Calculated refractive index at 589 nm, lattice parameter a and density of crystals of the CdI2 type

The refractive index at 589 nm, lattice parameter a and density of 6 crystals of the CdI2 type are listed in the table below. All values were calculated with rev-vdW-DF2 in VASP.

```json
[
  {"crystal": "SiO2", "refractive index at 589 nm": 1.78, "a (Å)": 2.70, "density (g/cm³)": 3.5},
  {"crystal": "Se2C", "refractive index at 589 nm": 2.70, "a (Å)": 3.10, "density (g/cm³)": 5.6},
  {"crystal": "SiS2", "refractive index at 589 nm": 3.16, "a (Å)": 3.29, "density (g/cm³)": 2.8},
  {"crystal": "SiSe2", "refractive index at 589 nm": 3.66, "a (Å)": 3.50, "density (g/cm³)": 4.8},
  {"crystal": "ZrS2", "refractive index at 589 nm": 4.28, "a (Å)": 3.65, "density (g/cm³)": 3.8},
  {"crystal": "SiTe2", "refractive index at 589 nm": 2.85, "a (Å)": 3.79, "density (g/cm³)": 5.7}
]
```

A broad positive relation between lattice parameter a and refractive index at 589 nm is seen: the crystals with a larger lattice parameter a mostly show a higher refractive index at 589 nm. An exception to this tendency is provided by SiTe2 and SiSe2: SiTe2 has the larger lattice parameter a of the two (3.79 Å against 3.50 Å), yet its refractive index at 589 nm (2.85) is lower than that of SiSe2 (3.66). Values of the refractive index at 589 nm range from 1.78 for SiO2 to 4.28 for ZrS2.